Calculated minimum direct gap and volume per atom for crystals of four elements

This brief covers 12 crystals of four elements. Their minimum direct gap and volume per atom were calculated with PW91, run in Quantum ESPRESSO 7.5. Mean atomic masses are given for reference and follow from the formulae.

| crystal | mean atomic mass (u) | minimum direct gap (eV) | volume per atom (Å³) |
|---|---|---|---|
| CaLi2GeO4 (I-42m) | 24 | 4.29 | 11.2 |
| Ba2LuNbO6 (Fm-3m) | 64 | 3.02 | 14.8 |
| Ba2YNbO6 (Fm-3m) | 55 | 3.01 | 15.4 |
| Ba2CaWO6 (I4/m) | 59 | 2.96 | 15.1 |
| Sc2GaInN4 (Pmm2) | 41 | 1.72 | 11.5 |
| Y3BePS4 (P-43m) | 48 | 1.72 | 22.5 |
| Cd2Pb2SeS3 (P3m1) | 102 | 1.60 | 31.2 |
| Li2NbBiO6 (R-3) | 41 | 1.53 | 11.6 |
| Al2InAs2P (I-4m2) | 58 | 1.04 | 24.3 |
| YSc2InN4 (Pmm2) | 44 | 0.78 | 12.7 |
| CsSr2AsCl2 (P-6m2) | 76 | 0.55 | 35.0 |
| Na2LiInP2 (P-4m2) | 38 | 0.41 | 21.0 |

On the whole, the mean atomic mass rises with the volume per atom. For Y3BePS4 and Ba2LuNbO6 the order is different: Y3BePS4 has the larger volume per atom (22.5 Å³ versus 14.8 Å³), while its mean atomic mass (48 u) is lower than that of Ba2LuNbO6 (64 u). A further exception is Na2LiInP2 against YSc2InN4. Na2LiInP2 has the larger volume per atom (21.0 Å³ against 12.7 Å³), yet its mean atomic mass, at 38 u, is lower than the 44 u of YSc2InN4. The volume per atom of CsSr2AsCl2 is the largest in the table, at 35.0 Å³, and that of CaLi2GeO4 the smallest, at 11.2 Å³. Crystals that contain oxygen (5 in the table) average 13.6 Å³ in volume per atom, and the rest 22.6 Å³. Some of these crystals exist only on paper, and calculations like these do not show which of them can be made.